# Calculated ionisation energy and band gap for films with (101) faces

The table lists the ionisation energy and band gap of 17 films with (101) faces. I calculated all values with HSE06@PBE in GPAW. The geometries come from a prior relaxation carried out with PBEsol.

| crystal | crystal structure | film | ionisation energy (eV) | band gap (eV) |
|---|---|---|---|---|
| GeO2(101) | rutile | 7.3 Å | 8.722 | 3.542 |
| SiO2(101) | rutile | 6.8 Å | 8.476 | 6.371 |
| BaSrCl4(101) | P4/mmm | 4.1 Å | 8.018 | 6.266 |
| ZrO2(101) | – | 15 Å, O at the surface | 7.988 | 5.705 |
| HfO2(101) | P4_2/nmc | 11.7 Å | 7.985 | 6.056 |
| Hf3S2O4(101) | – | 9 Å, S at the surface | 7.715 | 3.608 |
| ZnGa2S3O(101) | – | 9 Å, O at the surface | 7.555 | 3.751 |
| HfGeO4(101) | I4_1/a | 8.8 Å | 7.532 | 5.121 |
| ZnGa2S4(101) | – | 9 Å, S at the surface | 7.047 | 3.215 |
| Zr5Se2O8(101) | – | 15 Å, Se at the surface | 6.367 | 2.423 |
| In2CdSe4(101) | I-42m | 15.5 Å | 6.279 | 1.631 |
| ZnGa2TeS3(101) | – | 9 Å, Te at the surface | 5.981 | 2.407 |
| Pt3SeS2(101) | – | 9 Å, Se at the surface | 5.786 | 0.938 |
| NaGaTe2(101) | I4/mcm | 13.0 Å | 5.320 | 1.391 |
| KAlTe2(101) | I4/mcm | 8.0 Å | 5.189 | 2.747 |
| InTlSe2(101) | I4/mcm | 5.2 Å | 5.126 | 2.110 |
| Bi2SeO2(101) | I4/mmm | 11.1 Å | 5.102 | 2.114 |

The largest band gap in the table belongs to SiO2(101) (6.371 eV), the smallest to Pt3SeS2(101) (0.938 eV). Crystals with a higher ionisation energy mostly have a larger band gap as well. GeO2(101) does not follow this: its ionisation energy is higher than that of HfO2(101) (8.722 eV against 7.985 eV), yet its band gap is smaller (3.542 eV against 6.056 eV). The same kind of exception appears when I compare In2CdSe4(101) with KAlTe2(101). The ionisation energy of In2CdSe4(101) is 6.279 eV and that of KAlTe2(101) is 5.189 eV, so In2CdSe4(101) has the higher ionisation energy. Even so, the band gap of In2CdSe4(101) (1.631 eV) is smaller than that of KAlTe2(101) (2.747 eV). Crystals that contain selenium (5 of them) average 1.843 eV in band gap, while the others average 4.182 eV.